The data set covers 8 point defects in crystals that contain silicon. For each crystal it gives gap between filled and empty levels and maximum atomic spin moment, calculated with HSE06@PBE using GPAW. The structures used here come from an earlier relaxation with PBEsol.

\begin{tabular}{lrrrr}
\hline
crystal & crystal structure & defect & gap between filled and empty levels (eV) & max. spin moment of an atom (μB) \\
\hline
Si3Ge3N8 & Pm & 12.5\% O & 1.13 & 0.205 \\
Y2Si2O7 & P2\_1/c & 12.5\% Zr & 1.35 & 0.570 \\
Si3N4 & P6\_3/m & 6.25\% C & 1.90 & 0.225 \\
CaSiO3 & P-1 & B-doped, cell of 30 atoms & 2.21 & 0.303 \\
SnSiO4 & C222\_1 & 6.25\% P & 2.48 & 0.315 \\
SiGeO4 & Pmn2\_1 & 12.5\% N & 2.66 & 0.303 \\
MgSiO3 & C2/c & 8.33\% N & 2.98 & 0.284 \\
SiO2 & P4\_32\_12 & H interstitial, cell of 25 atoms & 5.26 & 0.263 \\
\hline
\end{tabular}

The gaps between filled and empty levels and the maximum atomic spin moments in this table are not clearly related. The gap between filled and empty levels ranges from 1.13 eV for Si3Ge3N8 with 12.5% O to 5.26 eV for the H interstitial in SiO2.